Results for crystals that contain silver: elastic constant C44, elastic constant C13 and transverse speed of sound

For each of 19 crystals that contain silver, the table gives elastic constant C44, elastic constant C13 and transverse speed of sound. Values are results of PET-OMat-S calculations carried out with UPET 0.3.1.

```
crystal              C44 (GPa)  C13 (GPa)  transverse speed of sound (km/s)
In2AgSn (P4/mmm)           6.9       34.1                             1.036
SrAg2Se2 (P-3m1)           7.8       33.2                             1.532
Ag3Se2 (P-42_1m)           8.7       47.8                             1.244
ScAgSe2 (P4/mmm)          11.4       54.9                             1.883
Ag6WSiO8 (R3)             15.2       49.4                             1.337
AlAgS2 (P3m1)             15.9       47.1                             1.578
MgAg2SiSe4 (I-42m)        19.1       40.8                             1.775
Zr2AgC (P6_3/mmc)         30.8       71.2                             2.494
NiAgSn2 (P-3m1)           32.8       55.9                             1.819
Ca3Ag3Sb2P (P-6)          32.9       39.4                             2.287
Ca3Ag3SbAs2 (P-62m)       34.3       40.6                             2.344
CoNi3Cu8Ag4 (P3m1)        39.3       84.1                             2.262
Y2GaAg (P4/mmm)           41.4       56.2                             1.960
Sc5NiAg4 (P4/mmm)         42.6       72.6                             2.192
Cu4Ag3 (I4/mmm)           53.0      107.2                             1.690
Nb2Ni3Ag (R-3m)           61.4      129.2                             2.733
NiAg2Ru (P4/mmm)          63.6      108.1                             1.956
Co2Ag (I4/mmm)            73.1      111.2                             2.385
AgMo3 (P4/mmm)            92.7      139.8                             2.343
```

AgMo3 has the highest elastic constant C44 in this set (92.7 GPa). The lowest value is that of In2AgSn (6.9 GPa). The elastic constant C13 and the elastic constant C44 broadly rise together: a higher elastic constant C13 usually comes with a higher elastic constant C44. The tendency does not hold for ScAgSe2 compared with Ca3Ag3Sb2P. With a higher elastic constant C13 (54.9 GPa, against 39.4 GPa for Ca3Ag3Sb2P), ScAgSe2 has a lower elastic constant C44, 11.4 GPa against 32.9 GPa. Splitting the table by whether the crystals contain selenium gives mean elastic constants C44 of 11.8 GPa for those 4 crystals and 42.4 GPa for the others.